**Minimum direct gap and electron affinity of films that contain selenium: calculated values**

Below, 8 films that contain selenium are listed together with their minimum direct gap and electron affinity, which were obtained from PBEsol calculations in SIESTA. Relaxation of the crystal structures was carried out earlier with HSE06.

| crystal | crystal structure | film | minimum direct gap (eV) | electron affinity (eV) |
|---|---|---|---|---|
| MgZnSe2(110) | I-42d | 8.2 Å | 2.522 | 3.566 |
| Sr5TeSe4(001) | I4/m | 9.4 Å | 2.471 | 1.866 |
| Zn4CdTeSe4(11-20) | R3m | 6.1 Å | 1.937 | 3.713 |
| Ag2SiSe3(010) | Cmc2_1 | 10.8 Å | 1.317 | 4.101 |
| HfCu2Se3(110) | C2/m | 7.5 Å | 1.296 | 4.050 |
| Mg6Se5S(010) | C2/m | 11.5 Å | 1.245 | 3.697 |
| Pb5Te3Se2(11-20) | R-3m | 8.9 Å | 1.086 | 3.738 |
| MgSn2Pb2Se5(010) | Imm2 | 12.0 Å | 0.902 | 3.534 |

The electron affinity does not follow the minimum direct gap in any clear way here. Among the crystals, 3 contain tellurium. Their mean electron affinity is 3.106 eV, against 3.790 eV for the remainder.